Volume per atom and density of crystals that contain barium

Each row of the table is one of 10 crystals that contain barium. The columns give the volume per atom and density. These are results of MACE-MPA-0 calculations in MACE 0.3.16.

```
crystal,structure,volume per atom (Å³),density (g/cm³)
BaLiAs,P-6m2,27.6,4.393
BaSrI2O,Ima2,35.2,4.673
BaGeO3,P2_12_12_1,17.8,4.816
BaSrO2,P-6m2,19.6,5.446
BaSrZr2O6,Pmm2,15.1,5.521
Ba2In2O5,Ima2,17.8,6.059
BaSrAgSbO6,I-4,14.9,6.142
Ba2CoMoO6,Fm-3m,14.0,6.228
Ba4HfTi2SnO12,Amm2,14.1,6.691
KBa2Bi3O9,P-3m1,16.7,7.205
```

The highest density in the table belongs to KBa2Bi3O9, at 7.205 g/cm³. The lowest belongs to BaLiAs, at 4.393 g/cm³. As a rule, a higher density goes with a smaller volume per atom in this table. Compare KBa2Bi3O9 with BaSrAgSbO6. KBa2Bi3O9 has a density of 7.205 g/cm³, BaSrAgSbO6 one of 6.142 g/cm³. Still, KBa2Bi3O9 has a larger volume per atom, with 16.7 Å³ against 14.9 Å³. The higher density of KBa2Bi3O9 comes from its heavier atoms. On average they weigh 72 u, against 55 u in BaSrAgSbO6. This outweighs the larger volume per atom of KBa2Bi3O9.